Calculated values of density, effective hole mass, formation energy and band gap for 8 crystals that contain chlorine are collected in the table. The calculations used PBE in VASP. Keep in mind that PBE usually gives band gaps smaller than those measured.

```
crystal               density (g/cm³)  hole mass (mₑ)  formation energy (eV/atom)  band gap (eV)
In4Tl4I3Br4Cl (I4mm)             5.86             0.4                     −0.7403           1.58
In4Tl4IBr4Cl3 (I4mm)             5.72             0.5                     −0.8080           1.68
Cs2Sn2I3Cl3 (Pmmm)               3.81             0.1                     −1.2402           0.33
K2ZrWCl6 (P-3m1)                 3.58             0.3                     −1.2918           0.42
Cs2HfWCl6 (P-3m1)                4.80             1.2                     −1.2959           0.53
KHfAsCl2 (P-6m2)                 3.94             1.7                     −1.3380           0.69
Rb4PbCl6 (R-3c)                  3.23             3.3                     −1.7771           4.36
NaCaLaCl6 (P312)                 2.59             1.7                     −2.2732           4.39
```

On the whole, the crystals with a higher density are also those with a higher formation energy, with some exceptions. Against the trend, the formation energy of Cs2HfWCl6 (−1.2959 eV/atom) is lower than that of Cs2Sn2I3Cl3 (−1.2402 eV/atom), even though the density of Cs2HfWCl6 is higher, 4.80 g/cm³ against 3.81 g/cm³. On average, the density is 5.13 g/cm³ for the 3 crystals that contain iodine and 3.63 g/cm³ for the others.